### The effective hole mass and formation energy of crystals of three elements

For 16 crystals of three elements, we calculated the effective hole mass and formation energy with TM in VASP 6.6.1, and the results are listed in the table.

```
crystal               hole mass (mₑ)  formation energy (eV/atom)
Ca4H3F5 (P-43m)                 2.10                      -2.749
Sr3Ga2O6 (I4/mmm)               1.12                      -2.534
LaNbS4 (I4_1/a)                 1.11                      -1.417
Pb2Bi2O7 (Fd-3m)                4.04                      -1.156
LaNbSe4 (I4_1/a)                0.90                      -1.117
Ca4H7F (P-43m)                  0.39                      -1.036
LiInS2 (I-42d)                  0.68                      -1.008
Al2Se2S (Cm)                    0.84                      -0.895
ScGa5N6 (P3m1)                  0.53                      -0.692
SrSiAs2 (I-42d)                 0.28                      -0.660
Cu2PbO2 (I4_1/amd)              0.89                      -0.609
In2Se2S (Cm)                    0.93                      -0.535
CsCdP (P4/nmm)                  0.50                      -0.378
RbCdP (P4/nmm)                  0.50                      -0.358
LiAlC (half-Heusler)            0.43                      -0.150
LiGaC (half-Heusler)            0.28                       0.071
```

In most cases, going to a crystal with a higher formation energy brings a smaller effective hole mass. In2Se2S and Ca4H7F run against this: In2Se2S has the higher formation energy (-0.535 eV/atom against -1.036 eV/atom), yet its effective hole mass is larger (0.93 mₑ against 0.39 mₑ). Here is a further case. Compare RbCdP, whose formation energy is -0.358 eV/atom, with SrSiAs2, whose formation energy is -0.660 eV/atom. Although RbCdP has the higher formation energy, its effective hole mass of 0.50 mₑ is larger than the 0.28 mₑ found for SrSiAs2. Among the crystals that contain oxygen, of which there are 3, the effective hole mass averages 2.02 mₑ. The rest of the table averages 0.73 mₑ.